**Crystals of space group Pnma: volume per atom, minimum direct gap and lattice parameter b**

Below are 9 crystals of space group Pnma with their volume per atom, minimum direct gap and lattice parameter b. I computed every value in Quantum ESPRESSO at the rev-vdW-DF2 level.

```
crystal  volume per atom (Å³)  minimum direct gap (eV)   b (Å)
MoS3                     24.0                    0.930  4.4434
SbSeI                    32.1                    1.320  4.1535
SbSI                     30.1                    1.631  4.0946
BiSI                     30.9                    1.672  4.1786
BiSCl                    25.9                    1.826  4.0027
BiSBr                    27.6                    1.878  4.0720
MoO3                     12.8                    2.639  3.6987
GeF2                     16.0                    4.461  5.3255
BePbF4                   14.6                    5.208  5.3885
```

I see a tendency for crystals with a larger minimum direct gap to have a smaller volume per atom, with some exceptions. BiSI has a larger minimum direct gap than MoS3 (1.672 eV against 0.930 eV), yet its volume per atom is larger (30.9 Å³ against 24.0 Å³). I split the table into the 5 crystals that contain sulfur and the others. The mean minimum direct gap is 1.587 eV for the first group and 3.407 eV for the second.